The following table covers 19 crystals that contain niobium and gives their density of states near the Fermi level and formation energy as calculated with PBEsol in VASP 6.6.1. The calculations do not produce the mean atomic mass. The formula determines it.

| crystal | structure | DOS within 0.2 eV of the Fermi level (states/eV per atom) | mean atomic mass (u) | formation energy (eV/atom) |
|---|---|---|---|---|
| Nb2W3 | Fmmm | 0.50 | 147 | -0.06 |
| HfNbMo2 | P2/m | 1.05 | 116 | 0.01 |
| Nb2WMoAs4 | Pmm2 | 0.46 | 96 | -0.43 |
| Ta2NbP3 | Amm2 | 0.16 | 91 | -1.04 |
| Ta2Nb2WSi5 | R-3m | 0.63 | 87 | -0.03 |
| Ta3NbC4 | I4/mmm | 0.32 | 85 | -0.67 |
| NbCu2 | cubic Laves | 1.53 | 73 | 0.11 |
| Ta2Nb3CN4 | I4/mmm | 0.41 | 71 | -1.06 |
| HfTiNbN3 | P3m1 | 0.37 | 60 | -1.71 |
| TaNb3VN5 | Cm | 0.13 | 58 | -1.35 |
| BaSrZrNbO6 | Pmmm | 0.24 | 51 | -3.15 |
| NbAl2 | I4/mmm | 0.73 | 49 | -0.12 |
| Nb3CrN4 | C2/m | 0.53 | 48 | -1.03 |
| NbNiSi4 | R-3m | 0.39 | 44 | -0.34 |
| Sr2NbFeO6 | P4/mmm | 0.28 | 42 | -2.64 |
| NbVC2 | R3m | 0.58 | 42 | 0.10 |
| NbVBC | P3m1 | 0.46 | 42 | -0.57 |
| Ti2NbN3 | P-3m1 | 0.44 | 38 | -1.71 |
| Ca2TiNbO6 | P4/mmm | 0.19 | 32 | -3.06 |

At 1.53 states/eV per atom, the density of states near the Fermi level of NbCu2 is the highest in the set. TaNb3VN5 has the lowest, 0.13 states/eV per atom. A higher density of states near the Fermi level usually goes with a higher formation energy in this set. The trend fails for Nb3CrN4 against NbNiSi4: Nb3CrN4 leads in density of states near the Fermi level (0.53 states/eV per atom against 0.39 states/eV per atom), but its formation energy is lower (-1.03 eV/atom against -0.34 eV/atom). The mean density of states near the Fermi level is 0.24 states/eV per atom over the 3 crystals that contain oxygen and 0.54 states/eV per atom over the others.

These calculations do not establish that every crystal here can be made. Some exist only on paper.